### Volume per atom and net spin moment per atom of crystals of space group P-4m2 that contain platinum

Calculations with PBEsol in the unnamed code were performed for 8 crystals of space group P-4m2 that contain platinum, and the resulting volume per atom and net spin moment per atom are collected in the table below.

| crystal | volume per atom (Å³) | net moment per atom (μB) |
|---|---|---|
| FeNi3PtRu3 | 12.2 | 0.32 |
| FeNi3PtIr3 | 12.5 | 0.38 |
| FeNi3Pd3Pt | 12.8 | 0.75 |
| Fe4Ni7Pt5 | 12.3 | 1.17 |
| FeCo3Ni3Pt | 11.2 | 1.24 |
| Fe2Co3Pt3 | 12.6 | 1.48 |
| Fe3Co2Pt3 | 12.7 | 1.59 |
| Mn3FeNi3Pt | 11.9 | 1.73 |

The net spin moment per atom and the volume per atom do not appear to be related in any clear way here. Of the crystals listed, FeNi3Pd3Pt has the largest volume per atom, at 12.8 Å³, and FeCo3Ni3Pt the smallest, at 11.2 Å³. It cannot be concluded from these calculations that all of the crystals listed can be made, since some exist only on paper.